This table records the mean nearest-neighbour distance, density and formation energy obtained for 10 crystals of four elements. All values were calculated with PBE in VASP.

```
crystal,mean nearest-neighbour distance (Å),density (g/cm³),formation energy (eV/atom)
CsNaCd8Bi6 (Pmmm),3.140,7.134,-0.076
GaIn3Bi2As2 (R3m),2.726,6.153,-0.085
MnFeCoPt (P4mm),2.527,11.487,-0.125
Mg8Si2GeSn (I4/mmm),2.791,2.689,-0.185
ScIr6AsP3 (P-6),2.339,13.508,-0.525
LaYRu4As4 (C2/m),2.593,8.425,-0.722
RbKCu2O3 (R-3m),2.176,2.796,-0.780
TiAlIrRu (P4mm),2.626,10.747,-0.899
Rb4PdPtF12 (R-3m),2.213,4.248,-2.154
Li2Ti3NbO8 (R-3m),2.018,4.052,-2.743
```

A higher formation energy generally went together with a larger mean nearest-neighbour distance. ScIr6AsP3 was an exception when compared with TiAlIrRu. Its formation energy was higher, -0.525 eV/atom against -0.899 eV/atom, and yet its mean nearest-neighbour distance was smaller, 2.339 Å against 2.626 Å.